Mean nearest-neighbour distance and band gap of single layers from calculation

The table lists the mean nearest-neighbour distance and band gap of 11 single layers, calculated with PBE in CP2K.

| crystal | mean nearest-neighbour distance (Å) | band gap (eV) |
|---|---|---|
| Zr2TeSe2S | 2.666 | 0.0 |
| WTeO6 | 1.868 | 0.0 |
| WPCl | 2.472 | 0.8 |
| CuO | 1.958 | 0.0 |
| TaMoTe4 | 2.773 | 0.0 |
| Pt3SeS5 | 2.421 | 1.7 |
| P2Te2S | 2.670 | 0.7 |
| In2PbTe4 | 3.054 | 0.0 |
| Cd4IBr5Cl2 | 2.788 | 3.0 |
| Al3GaIn2S9 | 2.373 | 1.8 |
| NbSn2Te4SeS | 2.733 | 0.0 |

Among these crystals, the mean nearest-neighbour distance is largest for In2PbTe4, at 3.054 Å, and smallest for WTeO6, at 1.868 Å. Within this set, knowing the mean nearest-neighbour distance of a crystal says little about its band gap. Although the mean nearest-neighbour distance of TaMoTe4 (2.773 Å) is close to that of Cd4IBr5Cl2 (2.788 Å), their band gap differs clearly: 0.0 eV against 3.0 eV.